Computed maximum atomic spin moment, gap between filled and empty levels and change in volume per atom for point defects in crystals that contain tin

Calculated values of the maximum atomic spin moment, gap between filled and empty levels and change in volume per atom for 10 point defects in crystals that contain tin are summarized below. The calculations used HSE06 as implemented in the unnamed code.

```
crystal     crystal structure                      defect  max. spin moment of an atom (μB)  gap between filled and empty levels (eV)  change in volume (%)
Cd2SnO4                  Pbam  Al-doped, cell of 28 atoms                              0.25                                     0.342                -2.595
SnS                      Pnma  Rh-doped, cell of 32 atoms                              0.60                                     0.682                -2.281
CdSnO3                   Pnma  Ga-doped, cell of 40 atoms                              0.25                                     0.368                -1.092
MgSnAsP            I2_12_12_1  Ge-doped, cell of 32 atoms                              0.35                                     0.604                 0.491
BeAg2SnSe4                I-4  Cl-doped, cell of 32 atoms                              0.21                                     0.685                 1.115
CaSnO3                    R-3  Bi-doped, cell of 40 atoms                              0.17                                     1.123                 1.585
Ba2SnO4                I4/mmm  Bi-doped, cell of 35 atoms                              0.23                                     0.958                 2.489
SiGe4SnN8                 I-4  In-doped, cell of 28 atoms                              0.49                                     1.321                 3.144
SnO2                   rutile                    12.5% Na                              0.50                                     0.336                 3.314
Sr2SnO4                  Cmce   P-doped, cell of 28 atoms                              0.46                                     1.247                 6.038
```

For these crystals, knowing the maximum atomic spin moment says little about the gap between filled and empty levels. The values of the maximum atomic spin moment span a range between Bi-doped CaSnO3, at 0.17 μB, and Rh-doped SnS, at 0.60 μB.